Bromine-doped crystals: computed change in volume per atom and distance to the site's neighbours

This table holds 14 bromine-doped crystals. Its columns give the change in volume per atom and distance to the site's neighbours. All values came from rVV10 calculations in the unnamed code.

```
crystal,crystal structure,defect,change in volume (%),mean distance to neighbours (Å)
SiSnS4,P-4m2,"Br-doped, cell of 24 atoms",2.653,2.48
AuSe,C2/m,"Br-doped, cell of 24 atoms",1.138,2.65
MoTeSe,P-6m2,"Br-doped, cell of 24 atoms",1.014,2.70
WMoTe2S2,P-6m2,"Br-doped, −1.6% biaxial strain in the (0001) plane, cell of 24 atoms",0.870,2.71
PdPt5Se12,C2/m,"Br-doped, cell of 36 atoms",0.665,2.78
HfPtSn2S8,P3m1,"Br-doped, cell of 36 atoms",1.463,2.92
Zr3Te2,I4/mmm,"Br-doped, cell of 25 atoms",-0.630,2.92
GeSe,Pnma,"Br-doped, cell of 32 atoms",-0.687,2.94
GeSnSe2,Pmn2_1,"Br-doped, cell of 32 atoms",0.087,2.99
BiI,C2/m,"Br-doped, cell of 24 atoms",-1.004,3.00
GeBi2Te4,R3m,"Br-doped, cell of 28 atoms",0.308,3.10
Sb2Te2Se,R-3m,"Br-doped, cell of 35 atoms",0.220,3.15
As2Te3,R-3m,"Br-doped, cell of 35 atoms",0.191,3.18
TlI,Cmcm,"Br-doped, cell of 24 atoms",-1.062,3.51
```

Change in volume per atom and distance to the site's neighbours tended to move in opposite directions. A larger change in volume per atom usually came with a smaller distance to the site's neighbours. An exception appeared with Br-doped GeBi2Te4. Its change in volume per atom of 0.308 % exceeded the -0.630 % of Br-doped Zr3Te2. Its distance to the site's neighbours of 3.10 Å was nonetheless larger than that of Br-doped Zr3Te2, which was 2.92 Å. Of all the crystals, Br-doped SiSnS4 reached the largest change in volume per atom: 2.653 %. Br-doped TlI had the smallest change in volume per atom: -1.062 %. Among the crystals that contain sulfur, 3 in all, the change in volume per atom averaged 1.662 %. The remaining crystals averaged 0.022 %.